Calculations with revTPSS in VASP give the density, density of states near the Fermi level and volume per atom of the 16 crystals that contain antimony shown in the table. Note on the columns: the mean atomic mass is obtained from the formula, not from the calculations.

\begin{tabular}{lrrrrr}
\hline
crystal & structure & density (g/cm³) & DOS within 0.2 eV of the Fermi level (states/eV per atom) & mean atomic mass (u) & volume per atom (Å³) \\
\hline
PdSb & NiAs type & 9.42 & 0.45 & 114.1 & 20.10 \\
TaGe2Sb & R3m & 9.22 & 0.56 & 112.0 & 20.16 \\
NbCoSb & half-Heusler & 8.78 & 1.43 & 91.2 & 17.24 \\
MoSb & NiAs type & 8.64 & 0.63 & 108.9 & 20.91 \\
CdAgSb & half-Heusler & 8.04 & 0.31 & 114.0 & 23.55 \\
ZnAgSb & half-Heusler & 7.74 & 0.30 & 98.3 & 21.10 \\
VGe2Sb & R3m & 6.88 & 0.75 & 79.5 & 19.17 \\
MgPdSb & half-Heusler & 6.78 & 0.40 & 84.2 & 20.60 \\
MgNiSb & half-Heusler & 6.26 & 0.47 & 68.3 & 18.10 \\
MgAgSb & half-Heusler & 6.18 & 0.16 & 84.6 & 22.75 \\
LaYSb2 & P4/mmm & 6.14 & 0.13 & 117.8 & 31.85 \\
Ca2Ag2SbAs & Pmm2 & 5.64 & 0.33 & 82.1 & 24.19 \\
In5Sb4As & R3m & 5.58 & 0.04 & 113.6 & 33.79 \\
GaIn2Sb3 & P3m1 & 5.58 & 0.04 & 110.8 & 32.96 \\
B2SbN & P3m1 & 5.49 & 0.25 & 39.3 & 11.90 \\
Ga2SbP & R3m & 4.97 & 0.03 & 73.0 & 24.43 \\
\hline
\end{tabular}

The density ranges from 4.97 g/cm³ for Ga2SbP to 9.42 g/cm³ for PdSb. The density of states near the Fermi level and the density tend to rise together: where the density of states near the Fermi level is higher, the density is usually higher too. An exception: VGe2Sb has a higher density of states near the Fermi level than PdSb (0.75 states/eV per atom and 0.45 states/eV per atom), but the density of VGe2Sb, 6.88 g/cm³, is lower than that of PdSb, 9.42 g/cm³.